Using WC as implemented in SIESTA, we computed the formation energy, volume per atom and density of 8 crystals that contain nitrogen. The table below summarizes these values.

```
crystal	structure	formation energy (eV/atom)	volume per atom (Å³)	density (g/cm³)
Ti6CN5	P-3m1	-2.017	9.49	5.386
Zr5HfC3N3	Cm	-1.646	12.30	8.017
HfNb7N8	P2/m	-1.488	10.77	9.067
Hf4Sn2CN	P-3m1	-1.066	16.77	12.096
Ta2W2C3N	Fmm2	-0.591	10.71	15.104
Zn3MoN4	Pmn2_1	-0.451	12.13	5.958
AlGa7As5N3	Cm	-0.258	18.34	5.273
InSn2N	P6_3/mmc	0.137	20.82	7.303
```

As a rule, though not without exceptions, a higher formation energy goes along with a larger volume per atom in this set. Compare Ta2W2C3N with Zr5HfC3N3. The formation energy is higher for Ta2W2C3N (-0.591 eV/atom against -1.646 eV/atom), but the volume per atom of Ta2W2C3N is smaller (10.71 Å³ against 12.30 Å³). The comparison of Zn3MoN4 with Hf4Sn2CN departs from the tendency as well, since Zn3MoN4 has the higher formation energy, -0.451 eV/atom compared with -1.066 eV/atom, while its volume per atom is smaller, at 12.13 Å³ against 16.77 Å³. The 4 crystals that contain carbon have a mean formation energy of -1.330 eV/atom, while the others average -0.515 eV/atom.